## Ionisation energy and minimum direct gap computed for a set of films with (110) faces that contain oxygen

The ionisation energy and minimum direct gap of 8 films with (110) faces that contain oxygen were computed at the PBE level with CP2K. The table below collects the results. The geometries had been relaxed with a different method, r2SCAN, prior to these calculations.

```
crystal        crystal structure    film  ionisation energy (eV)  minimum direct gap (eV)
SiGeO4(110)               I4_1md   4.3 Å                     8.9                      3.2
SiO2(110)                  I-42d   8.8 Å                     8.2                      4.2
LuPO4(110)              I4_1/amd   7.2 Å                     7.4                      4.5
Li2SiO3(110)              Cmc2_1  13.7 Å                     6.9                      4.7
ZrHfO4(110)               I4_1/a   7.1 Å                     5.9                      3.7
Ba2YTaO6(110)              Fm-3m   8.9 Å                     5.3                      2.2
LaSO(110)                   Cmce  13.4 Å                     3.4                      1.8
Li2VO2F(110)                C2/m   7.9 Å                     3.2                      0.5
```

Crystals with a higher ionisation energy mostly had a larger minimum direct gap as well. Against this tendency, the minimum direct gap of SiGeO4(110) (3.2 eV) was smaller than that of Li2SiO3(110) (4.7 eV), even though its ionisation energy was higher (8.9 eV against 6.9 eV). The largest minimum direct gap was found for Li2SiO3(110), at 4.7 eV. The smallest minimum direct gap belonged to Li2VO2F(110), at 0.5 eV.